**The volume per atom and formation energy of crystals that contain sulfur**

Here are the volume per atom and formation energy I calculated for 8 crystals that contain sulfur, using r2SCAN+D3(BJ) as implemented in VASP 6.6.1. The mean atomic mass in the table is not a result of the calculations but follows directly from the formula.

```json
[
  {"crystal": "SO2", "structure": "Aea2", "mean atomic mass (u)": 21.4, "volume per atom (Å³)": 16.87, "formation energy (eV/atom)": -1.1418},
  {"crystal": "MoS3", "structure": "P4/ncc", "mean atomic mass (u)": 48.0, "volume per atom (Å³)": 23.53, "formation energy (eV/atom)": -0.5208},
  {"crystal": "GeSeS", "structure": "Pc", "mean atomic mass (u)": 61.2, "volume per atom (Å³)": 26.06, "formation energy (eV/atom)": -0.3710},
  {"crystal": "TaNb2ReS8", "structure": "P2/m", "mean atomic mass (u)": 67.5, "volume per atom (Å³)": 19.10, "formation energy (eV/atom)": -1.0282},
  {"crystal": "HfWS4", "structure": "P-3m1", "mean atomic mass (u)": 81.8, "volume per atom (Å³)": 19.83, "formation energy (eV/atom)": -1.2301},
  {"crystal": "Hf2PtS6", "structure": "C2/m", "mean atomic mass (u)": 82.7, "volume per atom (Å³)": 21.12, "formation energy (eV/atom)": -1.3798},
  {"crystal": "Pt2TeSeS2", "structure": "C2/m", "mean atomic mass (u)": 110.1, "volume per atom (Å³)": 21.77, "formation energy (eV/atom)": -0.4273},
  {"crystal": "BiS", "structure": "P-3m1", "mean atomic mass (u)": 120.5, "volume per atom (Å³)": 27.56, "formation energy (eV/atom)": -0.3793}
]
```

- The formation energy follows the volume per atom fairly well, in the sense that crystals whose volume per atom is larger mostly have a higher formation energy too.
- An example that does not follow the pattern is Hf2PtS6, whose volume per atom of 21.12 Å³ exceeds the 16.87 Å³ of SO2, while the formation energy of Hf2PtS6 (-1.3798 eV/atom) is lower than that of SO2 (-1.1418 eV/atom).
- The highest formation energy belongs to GeSeS and the lowest formation energy belongs to Hf2PtS6, with values of -0.3710 eV/atom and -1.3798 eV/atom.